### Table of density, elastic constant C44 and elastic constant C11 for crystals that contain aluminium

The following table gives calculated values for 12 crystals that contain aluminium: the density, elastic constant C44 and elastic constant C11, obtained with PET-MAD-S 1.6+D3(BJ) in UPET.

| crystal | structure | density (g/cm³) | C44 (GPa) | C11 (GPa) |
|---|---|---|---|---|
| AlAgHg2Te4 | I-42m | 6.69 | 18.8 | 55.34 |
| AlInSbAs | P3m1 | 4.94 | 19.9 | 93.37 |
| AlGa2InSb4 | P3m1 | 5.31 | 20.9 | 87.03 |
| Y5AlAs6 | P-6m2 | 4.43 | 22.1 | 81.40 |
| AlIn6As7 | R3m | 5.42 | 22.4 | 100.11 |
| AlInAsP | P3m1 | 4.30 | 27.4 | 114.61 |
| Al2InBi3 | I-4m2 | 6.53 | 30.1 | 79.26 |
| Al2Ga2InAs5 | R3m | 4.81 | 31.9 | 120.29 |
| AlGa2P3 | P3m1 | 3.58 | 43.0 | 157.49 |
| AlGa2As3 | I-4m2 | 4.81 | 52.8 | 129.51 |
| Al5GaN6 | P31m | 3.82 | 112.8 | 381.50 |
| YSc3Al4N8 | R-3m | 4.58 | 154.0 | 445.95 |

The density ranges from 3.58 g/cm³ for AlGa2P3 to 6.69 g/cm³ for AlAgHg2Te4. On the whole, the elastic constant C11 and the density move in opposite directions: where the elastic constant C11 is higher, the density is mostly lower. The trend does not hold for AlIn6As7 and Y5AlAs6. Although AlIn6As7 has the higher elastic constant C11, 100.11 GPa compared with 81.40 GPa, its density of 5.42 g/cm³ is higher than that of Y5AlAs6, 4.43 g/cm³. These results do not tell us whether each crystal can actually be made. Some of them are known only from calculations.